Elastic constant C13 and minimum optical phonon frequency across a set of crystals of space group P3m1

We start from 18 crystals of space group P3m1. For each of them the table gives the elastic constant C13 and minimum optical phonon frequency, calculated at the rev-vdW-DF2 level with VASP 6.6.1.

```
crystal    C13 (GPa)  min. optical phonon at Γ (cm⁻¹)
PtTeO          80.31                              102
ZrSO           34.53                              205
Ag2PbSbI       26.78                               22
Ag2PbBiI       26.03                               21
Ge3Te2Se       22.85                               60
NbPtSe2S2      20.83                               32
HgGeSe         17.31                               55
AlSnPS         15.45                               69
AlBCO          14.64                              136
CdPb2Cl6       12.84                               20
TiSeS          12.42                              125
AlSiPS         12.42                               93
NbWSe2S2       10.51                               24
CdPb2Br6       10.44                               13
PbIBr          10.04                               62
CdPb2I6         8.93                               15
Hf2Se3S         8.81                               22
HfSeS           8.49                              107
```

Knowing the elastic constant C13 of a crystal here tells us little about its minimum optical phonon frequency. Consider CdPb2Cl6 20 cm⁻¹, CdPb2Br6 13 cm⁻¹, CdPb2I6 15 cm⁻¹. Only one element changes, down a group, and the minimum optical phonon frequency goes up at some steps and down at others. Of the crystals in the table, ZrSO has the highest minimum optical phonon frequency, 205 cm⁻¹, and CdPb2Br6 has the lowest, 13 cm⁻¹.